Here are distance to the site's neighbours and change in volume per atom for 10 point defects in crystals that contain antimony. Every value was calculated with revTPSS, using VASP.

<table>
<tr><th>crystal</th><th>crystal structure</th><th>defect</th><th>mean distance to neighbours (Å)</th><th>change in volume (%)</th></tr>
<tr><td>GaInSb2</td><td>R3m</td><td>14.3% Zn, −1.5% biaxial strain in the (0001) plane</td><td>2.5999</td><td>-0.78</td></tr>
<tr><td>Rb3Au3Sb2</td><td>R-3m</td><td>Pb-doped, cell of 32 atoms</td><td>3.1427</td><td>-0.24</td></tr>
<tr><td>CdSb2O6</td><td>P-31m</td><td>Sn-doped, cell of 27 atoms</td><td>2.0789</td><td>0.23</td></tr>
<tr><td>CsHgSb</td><td>P6_3/mmc</td><td>Te-doped, cell of 24 atoms</td><td>3.0279</td><td>0.78</td></tr>
<tr><td>AlGa3InSb5</td><td>R3m</td><td>Te-doped, cell of 30 atoms</td><td>2.8590</td><td>0.87</td></tr>
<tr><td>Al5InSb6</td><td>C222</td><td>Hg-doped, cell of 24 atoms</td><td>2.7892</td><td>0.93</td></tr>
<tr><td>RhSbS</td><td>P2_13</td><td>12.5% Cl</td><td>2.5676</td><td>1.24</td></tr>
<tr><td>Ga3In3Sb4P2</td><td>C222</td><td>Pb-doped, cell of 24 atoms</td><td>2.8947</td><td>1.51</td></tr>
<tr><td>Ag3Sb</td><td>Pmm2</td><td>16.7% Mg</td><td>2.9989</td><td>2.13</td></tr>
<tr><td>Ga5Sb2As2P</td><td>Imm2</td><td>20% Pb</td><td>2.9782</td><td>5.94</td></tr>
</table>

Pb-doped Rb3Au3Sb2 has the largest distance to the site's neighbours here (3.1427 Å), and Sn-doped CdSb2O6 the smallest (2.0789 Å). In this table, change in volume per atom and distance to the site's neighbours don't appear to be related in any clear way.